## Table of films with (11-20) faces with electron affinity, ionisation energy and minimum direct gap

Below are electron affinity, ionisation energy and minimum direct gap for 9 films with (11-20) faces. All numbers come from our own PBEsol calculations in VASP. Before these calculations, another method, PBE, relaxes the crystal structures.

\begin{tabular}{lrrrrr}
\hline
crystal & crystal structure & film & electron affinity (eV) & ionisation energy (eV) & minimum direct gap (eV) \\
\hline
Ge(11-20) & P6\_3/mmc & 6.1 Å, H-capped & 3.129 & 5.0 & 2.124 \\
Tl3ICl2(11-20) & P-6m2 & 9.2 Å & 2.838 & 5.4 & 2.521 \\
Al2PN(11-20) & P3m1 & 3.5 Å & 3.155 & 5.7 & 2.662 \\
CdPbTeS(11-20) & R3m & 4.3 Å & 3.208 & 5.3 & 2.239 \\
Cd2TeSe(11-20) & P3m1 & 11.3 Å & 4.312 & 5.5 & 1.181 \\
HfAl2PbO6(11-20) & P-3m1 & 7.0 Å & 2.987 & 4.7 & 1.747 \\
CdHgS2(11-20) & R3m & 8.4 Å & 4.760 & 5.8 & 1.086 \\
GaInP2(11-20) & P3m1 & 8.1 Å & 3.816 & 5.4 & 1.630 \\
LiCl(11-20) & wurtzite & 13.7 Å & 1.819 & 7.6 & 5.751 \\
\hline
\end{tabular}

Among these crystals, CdHgS2(11-20) shows the largest electron affinity (4.760 eV), while LiCl(11-20) shows the smallest (1.819 eV). We see a general tendency for a larger electron affinity to go with a smaller minimum direct gap. Compare Al2PN(11-20) with HfAl2PbO6(11-20): the electron affinity of Al2PN(11-20) is larger (3.155 eV against 2.987 eV), and still its minimum direct gap is larger, at 2.662 eV against 1.747 eV.